For 6 titanium-doped crystals, the table gives the maximum gap near the Fermi level and maximum atomic spin moment as calculated with PBE in CP2K 2026.2. All structures used here had previously been relaxed with PBEsol.

| crystal | crystal structure | defect | max. gap near the Fermi level (eV) | max. spin moment of an atom (μB) |
|---|---|---|---|---|
| Al3GaO6 | R3 | Ti-doped, cell of 40 atoms | 4.08 | 1.03 |
| Li2TaNbO6 | R3 | Ti-doped, cell of 40 atoms | 4.01 | 0.11 |
| ScAl2InO6 | R3 | Ti-doped, cell of 40 atoms | 3.52 | 0.96 |
| AlGaO3 | Cm | Ti-doped, cell of 30 atoms | 3.38 | 0.96 |
| CsRbLiInCl6 | F-43m | Ti-doped, cell of 40 atoms | 2.73 | 1.05 |
| Al2Ga4As5P | P3m1 | Ti-doped, cell of 36 atoms | 0.46 | 0.96 |

Of the crystals listed, Ti-doped CsRbLiInCl6 has the largest maximum atomic spin moment, at 1.05 μB, and Ti-doped Li2TaNbO6 the smallest maximum atomic spin moment, at 0.11 μB. Across these crystals, the maximum atomic spin moment gives no clear indication of the maximum gap near the Fermi level.